**Crystals of space group R3m compared by effective hole mass, formation energy, mean nearest-neighbour distance and minimum direct gap**

Unnamed-code calculations at the PBE level gave the effective hole mass, formation energy, mean nearest-neighbour distance and minimum direct gap of the 13 crystals of space group R3m listed here.

| crystal | hole mass (mₑ) | formation energy (eV/atom) | mean nearest-neighbour distance (Å) | minimum direct gap (eV) |
|---|---|---|---|---|
| Si9Ge5 | 0.158 | 0.0205 | 2.39 | 0.817 |
| Si6SnC7 | 0.607 | -0.0326 | 1.91 | 2.434 |
| HfSi6C7 | 0.823 | -0.1763 | 1.92 | 1.285 |
| Al2In3N5 | 0.228 | -0.3508 | 2.01 | 0.399 |
| NbAu3Se3S | 0.458 | -0.3697 | 2.47 | 0.961 |
| Al4SbAs2P | 0.261 | -0.4031 | 2.47 | 0.719 |
| SnPb4Te2Se3 | 0.122 | -0.4687 | 3.12 | 0.433 |
| Al4GaAs4P | 0.212 | -0.4843 | 2.45 | 1.257 |
| Zn3Be2Te3Se2 | 0.278 | -0.4921 | 2.43 | 0.821 |
| Ca2Zn3Te3Se2 | 0.381 | -0.8973 | 2.71 | 0.593 |
| Mg5SeS4 | 0.718 | -1.3903 | 2.48 | 2.657 |
| ZrHf2GeO8 | 1.007 | -2.7327 | 2.14 | 2.261 |
| ZrHf2SnO8 | 0.956 | -2.8582 | 2.21 | 2.986 |

ZrHf2SnO8 has the largest minimum direct gap in the table (2.986 eV), and Al2In3N5 has the smallest (0.399 eV). The minimum direct gap tends to be larger where the effective hole mass is larger. Compare Ca2Zn3Te3Se2 and Al4GaAs4P: the effective hole mass is 0.381 mₑ against 0.212 mₑ, the minimum direct gap 0.593 eV against 1.257 eV, so Ca2Zn3Te3Se2 combines a larger effective hole mass with a minimum direct gap that is smaller. The minimum direct gap averages 2.177 eV over the 3 crystals that contain hafnium and 1.109 eV over all others.